## Computed refractive index, minimum optical phonon frequency and band gap of crystals of space group Pnma that contain hydrogen

The refractive index, minimum optical phonon frequency and band gap in the following table are calculated values. They were obtained with PBEsol in VASP for 9 crystals of space group Pnma that contain hydrogen.

| crystal | long-wavelength refractive index | min. optical phonon at Γ (cm⁻¹) | band gap (eV) |
|---|---|---|---|
| MgH2 | 2.433 | 133.6 | 1.72 |
| CaH2 | 2.164 | 126.8 | 2.80 |
| SrH2 | 2.080 | 80.5 | 2.86 |
| ScHO2 | 2.011 | 104.5 | 4.68 |
| GaHO2 | 1.946 | 107.5 | 3.59 |
| YHO2 | 1.893 | 74.5 | 4.87 |
| AlHO2 | 1.770 | 175.4 | 5.92 |
| Li2HIO | 1.697 | 25.9 | 4.34 |
| Li2HClO | 1.520 | 66.8 | 5.16 |

If you compare the band gap and the refractive index column, you will see that a larger band gap mostly goes with a lower refractive index. Not every pair fits. Take YHO2 (band gap 4.87 eV, refractive index 1.893) and Li2HIO (band gap 4.34 eV, refractive index 1.697): YHO2 has the larger band gap, yet its refractive index is higher.